Listed below are 12 crystals of space group Cmcm together with their minimum optical phonon frequency, volume per atom, density and maximum zone-centre phonon frequency without LO shift, each obtained from a PET-MAD-S 1.6 calculation in UPET.

```
crystal   min. optical phonon at Γ (cm⁻¹)  volume per atom (Å³)  density (g/cm³)  max. phonon at Γ, no LO shift (cm⁻¹)
InPbI3                              14.53                41.616            5.608                                103.85
Sr2AuP                             -28.13                31.022            5.395                                268.21
Au2PbSb2                           -40.79                30.638            9.156                                216.55
CsCuCl2                            -56.26                26.920            4.123                                262.48
YAg                                 87.76                24.721            6.609                                147.27
InPb2N                            -163.43                23.505            9.594                                304.17
GaIn2P3                           -249.98                23.099            4.700                                344.85
Li2AgSb                             44.49                20.702            4.883                                350.77
Mg2InN                              25.77                16.885            4.362                                572.06
NbCu                               111.78                14.825            8.762                                261.43
WSiGe                              146.70                14.200           11.092                                373.18
BiSbO4                            -135.04                13.661            7.997                                942.21
```

Within this set, knowing the density of a crystal says little about its volume per atom. Mean atomic mass (in u) divided by volume per atom (in Å³) gives the density, and multiplying by 1.6605 puts it in g/cm³. In terms of density, WSiGe (11.092 g/cm³) and CsCuCl2 (4.123 g/cm³) mark the two ends of the range.

Where the table shows a negative frequency, the mode is in fact imaginary. This means the structure in question is not stable in its present form.